We calculated the density, band gap and volume per atom of 10 crystals of space group Cm with r2SCAN+rVV10. The runs were done in the unnamed plane-wave code. The table shows the results. Mean atomic mass is fixed by the formula. It is not an output of the calculations. Whether all of these crystals can be made is not settled by these calculations. Some are only on paper.

| crystal | density (g/cm³) | mean atomic mass (u) | band gap (eV) | volume per atom (Å³) |
|---|---|---|---|---|
| ScNb2InSe4S4 | 4.72 | 66 | 0.000 | 23.14 |
| Ta2CuP3F3 | 6.50 | 64 | 0.000 | 16.34 |
| Ta2NiP3F3 | 6.54 | 63 | 0.240 | 16.09 |
| TaNbPdSe6 | 7.08 | 95 | 0.000 | 22.25 |
| Ta2PdP3F3 | 7.11 | 69 | 0.345 | 16.04 |
| TaFeSe4 | 7.43 | 92 | 0.000 | 20.58 |
| Ni4SiGe3 | 7.78 | 60 | 0.000 | 12.83 |
| Ta2PtP3F3 | 8.09 | 79 | 0.558 | 16.12 |
| WMoTeSe3 | 8.12 | 107 | 0.939 | 21.96 |
| W2Te3Se | 9.37 | 138 | 0.954 | 24.50 |

Crystals with a higher density mostly have a larger band gap. Compare TaFeSe4 and Ta2NiP3F3. TaFeSe4 has a higher density, 7.43 g/cm³ against 6.54 g/cm³. Yet its band gap is smaller, 0.000 eV against 0.240 eV.

Ni4SiGe3 and Ta2PdP3F3 are another exception. Ni4SiGe3 has the higher density (7.78 g/cm³ against 7.11 g/cm³), but its band gap is smaller: 0.000 eV against 0.345 eV. Consider Ta2NiP3F3 0.240 eV, Ta2PdP3F3 0.345 eV, Ta2PtP3F3 0.558 eV. One element goes down a group from each crystal to the next. The band gap rises every time.